## Summary of substitution energy, maximum gap near the Fermi level and change in volume per atom in point defects in crystals that contain titanium

Using VASP 6.6.1 with PBEsol, we computed substitution energy, maximum gap near the Fermi level and change in volume per atom for 6 point defects in crystals that contain titanium. The values follow.

| crystal | crystal structure | defect | substitution energy (eV) | max. gap near the Fermi level (eV) | change in volume (%) |
|---|---|---|---|---|---|
| BaTi2PbO6 | I4mm | Cu-doped, cell of 40 atoms | 2.33 | 0.78 | 2.264 |
| TiSn3Se2S6 | Cm | Br-doped, cell of 24 atoms | -1.01 | 0.36 | 0.776 |
| HfTiO4 | Pmc2_1 | In-doped, cell of 24 atoms | 6.94 | 3.30 | 4.962 |
| Ba2TiSnO6 | Fm-3m | Hf-doped, cell of 40 atoms | -5.81 | 2.78 | 0.156 |
| TiSiC2 | R3m | P-doped, cell of 28 atoms | 0.68 | 0.96 | 3.419 |
| TiO2 | P3_121 | Hf-doped, cell of 27 atoms | -0.75 | 3.50 | 2.165 |

A larger change in volume per atom mostly goes with a higher substitution energy. Compared with Cu-doped BaTi2PbO6, P-doped TiSiC2 has a larger change in volume per atom (3.419 %, 2.264 %) and still a lower substitution energy (0.68 eV, 2.33 eV). In-doped HfTiO4 shows the largest change in volume per atom here (4.962 %), while Hf-doped Ba2TiSnO6 shows the smallest (0.156 %). All defects are neutral. Their energies refer to atoms exchanged with the pure elements.